Below you'll find maximum gap near the Fermi level and maximum atomic spin moment for 11 nickel-doped crystals that contain oxygen. These are calculated values (r2SCAN, run in VASP).

| crystal | crystal structure | defect | max. gap near the Fermi level (eV) | max. spin moment of an atom (μB) |
|---|---|---|---|---|
| NaFeO2 | P4_12_12 | Ni-doped, cell of 32 atoms | 1.5 | 3.8 |
| BiFeO3 | R3c | Ni-doped, cell of 30 atoms | 1.3 | 4.0 |
| AlBO3 | R-3c | Ni-doped, cell of 40 atoms | 4.3 | 2.0 |
| MgO | rock salt | Ni-doped, cell of 54 atoms | 3.3 | 1.6 |
| LiNbO3 | R3c | Ni-doped, cell of 40 atoms | 2.3 | 1.5 |
| Cr2CoO4 | spinel | Ni-doped, cell of 28 atoms | 0.8 | 2.9 |
| LiSiBO4 | I-4 | Ni-doped, cell of 35 atoms | 4.2 | 2.0 |
| Li3AlGa2O6 | C2/m | Ni-doped, cell of 48 atoms | 1.0 | 0.9 |
| ZnH2O2 | – | Ni-doped, sheet, cell of 45 atoms | 2.4 | 1.7 |
| MgZn2CdO4 | Amm2 | Ni-doped, cell of 32 atoms | 0.6 | 1.7 |
| CrFeO3 | R-3 | Ni-doped, cell of 40 atoms | 0.8 | 4.0 |

In this set, knowing the maximum atomic spin moment doesn't tell you much about the maximum gap near the Fermi level. The maximum gap near the Fermi level ranges from 0.6 eV for Ni-doped MgZn2CdO4 up to 4.3 eV for Ni-doped AlBO3.